The following values of surface energy, minimum direct gap and electron affinity were obtained by calculation for 20 films that contain nitrogen. All calculations used PBE as implemented in GPAW.

\begin{tabular}{lrrrrr}
\hline
crystal & crystal structure & film & surface energy (J/m²) & minimum direct gap (eV) & electron affinity (eV) \\
\hline
B2AsN(010) & C2/m & 5.2 Å & 0.71 & 0.52 & 4.97 \\
InN(11-20) & wurtzite & 5.4 Å & 1.31 & 0.37 & 4.82 \\
CdSiN2(11-20) & R3m & 7.9 Å & 0.35 & 0.54 & 4.64 \\
ZnSiN2(11-20) & R3m & 4.6 Å & 1.29 & 1.45 & 4.51 \\
NaNO2(010) & Imm2 & 11.0 Å & 0.30 & 2.07 & 4.26 \\
AlB2N3(010) & Cm & 4.0 Å & 2.10 & 1.21 & 4.18 \\
Al5P4N(100) & Imm2 & 7.5 Å & 0.78 & 1.59 & 4.15 \\
GaAlN2(100) & Pmn2\_1 & 7.9 Å & 2.09 & 2.11 & 3.63 \\
ScAlN2(11-20) & R-3m & 4.6 Å & 2.86 & 0.30 & 3.40 \\
YSc4N5(100) & C2/m & 9.4 Å & 2.79 & 0.69 & 3.12 \\
Sc2InN3(110) & I4/mmm & 4.6 Å & 0.95 & 0.92 & 3.09 \\
AlN(10-10) & wurtzite & 10.9 Å & 2.14 & 2.71 & 3.01 \\
YN(001) & rock salt & 14.7 Å & 0.99 & 0.22 & 3.00 \\
Si2CN4(100) & Aea2 & 11.1 Å & 1.19 & 3.78 & 2.83 \\
YScInN3(11-20) & P3m1 & 10.1 Å & 1.86 & 0.96 & 2.72 \\
Y2ScInN4(100) & I-4m2 & 4.8 Å & 0.81 & 1.02 & 2.43 \\
YScN2(110) & P4/mmm & 4.7 Å & 0.91 & 0.44 & 2.41 \\
YScAlN3(100) & C2/m & 9.6 Å & 2.00 & 0.80 & 2.38 \\
YAl3N4(11-20) & P3m1 & 8.2 Å & 1.09 & 2.13 & 2.36 \\
Ca2NF(11-20) & R-3m & 3.5 Å & 0.92 & 0.72 & 1.85 \\
\hline
\end{tabular}

The values of the electron affinity and of the minimum direct gap appear unrelated in this table. The minimum direct gap ranges from 0.22 eV for YN(001) to 3.78 eV for Si2CN4(100).

The electron affinity of AlN(10-10) is 3.01 eV and that of YN(001) is 3.00 eV, almost equal. Their minimum direct gap, however, differs clearly: 2.71 eV against 0.22 eV. The mean minimum direct gap is 1.92 eV among the 3 crystals that contain silicon and 1.10 eV among the remainder.